## Calculated mean nearest-neighbour distances for crystals that contain silicon

For 7 crystals that contain silicon I give here the mean nearest-neighbour distances. The values come from my own calculations with PBEsol, run in the unnamed plane-wave code. I did not calculate the mean atomic mass: it follows from the formula alone.

| crystal | structure | mean nearest-neighbour distance (Å) | mean atomic mass (u) |
|---|---|---|---|
| SiB6 | Pm-3m | 1.8429 | 13 |
| SiO2 | Pbca | 1.7593 | 20 |
| ZrSiO4 | I4_1/a | 1.7379 | 31 |
| Ti3Si | P4_2/n | 2.5471 | 43 |
| FeCo3Si2 | Cm | 2.3174 | 48 |
| PdIr3Si4 | Pm | 2.4009 | 99 |
| HfTaSi2 | R-3m | 2.5791 | 104 |

- The largest mean nearest-neighbour distance in the table belongs to HfTaSi2 (2.5791 Å), the smallest to ZrSiO4 (1.7379 Å).
- Where one crystal has a larger mean nearest-neighbour distance than another, its mean atomic mass is usually higher too.
- Compare SiB6 and ZrSiO4. Although the mean nearest-neighbour distance of SiB6 (1.8429 Å) is larger than that of ZrSiO4 (1.7379 Å), the mean atomic mass of SiB6 (13 u) is lower than that of ZrSiO4 (31 u).